### Band gaps of crystals that contain gold

I calculated the band gaps of 14 crystals that contain gold with HSE06, using VASP, and collected the results in the following table. The atomic positions and cell shapes came from an earlier relaxation with PBEsol. Unlike the other columns, the mean atomic mass did not come from the calculations, since it follows from the formula alone.

| crystal | structure | mean atomic mass (u) | band gap (eV) |
|---|---|---|---|
| AlAuO2 | P6_3/mmc | 63.99 | 1.817 |
| AuBiPI | R3m | 140.96 | 0.000 |
| NaAgAu2F8 | I422 | 56.40 | 2.853 |
| LaAuO2 | R-3m | 91.97 | 3.833 |
| ZrCdAu6Se6 | R3 | 132.81 | 1.179 |
| In3AuP2Te2 | P-4m2 | 107.32 | 0.254 |
| CuAuRe2O8 | I-4 | 63.41 | 1.856 |
| NaAuSe | P6_3/mmc | 99.64 | 0.000 |
| AlAu2 | I4/mmm | 140.31 | 0.000 |
| LiAuCl2 | P4/mmm | 68.70 | 1.697 |
| NaAuF4 | I4/mcm | 49.33 | 4.274 |
| La2CuAuSe4 | Pma2 | 106.78 | 1.733 |
| KAuO2 | P2_1/c | 67.02 | 2.503 |
| CuAuO | Cmme | 92.17 | 1.380 |

Crystals with a higher mean atomic mass tended to have a smaller band gap. The trend was broken by LaAuO2 and AlAuO2: although the mean atomic mass of LaAuO2 (91.97 u) was higher than that of AlAuO2 (63.99 u), its band gap (3.833 eV) was larger than that of AlAuO2 (1.817 eV). Although the mean atomic mass of LaAuO2 (91.97 u) was very close to that of CuAuO (92.17 u), the band gap was clearly different: 3.833 eV for LaAuO2 and 1.380 eV for CuAuO.